### Table: distance to the site's neighbours and maximum atomic spin moment of copper-doped crystals

This table covers 11 copper-doped crystals. It shows distance to the site's neighbours and maximum atomic spin moment. These were computed with PBEsol, using the unnamed code.

| crystal | crystal structure | defect | mean distance to neighbours (Å) | max. spin moment of an atom (μB) |
|---|---|---|---|---|
| FeCoPt2 | P4/mmm | Cu-doped, cell of 32 atoms | 2.6652 | 3.00 |
| MnPd | CsCl type | Cu-doped, cell of 32 atoms | 2.6103 | 3.87 |
| ZnCdO2 | Pmn2_1 | Cu-doped, cell of 32 atoms | 1.9700 | 0.57 |
| ScTaPb2O6 | Amm2 | Cu-doped, cell of 40 atoms | 2.0112 | 0.55 |
| FeNiPt2 | P4/mmm | Cu-doped, cell of 32 atoms | 2.6694 | 3.17 |
| NaFe4Sb12 | Im-3 | Cu-doped, cell of 34 atoms | 2.6238 | 0.78 |
| FeAu7 | I4/mmm | Cu-doped, cell of 32 atoms | 2.8600 | 3.13 |
| NiO | R-3m | Cu-doped, cell of 28 atoms | 2.1235 | 1.28 |
| ZnGeN2 | Pna2_1 | Cu-doped, cell of 32 atoms | 2.0211 | 0.46 |
| FeNi3 | Cu3Au type | Cu-doped, cell of 32 atoms | 2.4815 | 2.87 |
| Mn2CoIrGe2 | P-6m2 | Cu-doped, cell of 36 atoms | 2.5872 | 2.73 |

The maximum atomic spin moment ranges from 0.46 μB for Cu-doped ZnGeN2 to 3.87 μB for Cu-doped MnPd. Maximum atomic spin moment and distance to the site's neighbours tend to go together. Where the maximum atomic spin moment is larger, the distance to the site's neighbours is usually larger too. Compare Cu-doped FeNi3 with Cu-doped NaFe4Sb12. Cu-doped FeNi3 has the larger maximum atomic spin moment: 2.87 μB against 0.78 μB. Its distance to the site's neighbours is smaller, though: 2.4815 Å against 2.6238 Å. Consider the 3 crystals that contain oxygen. On average their maximum atomic spin moment is 0.80 μB. The remaining crystals average 2.50 μB.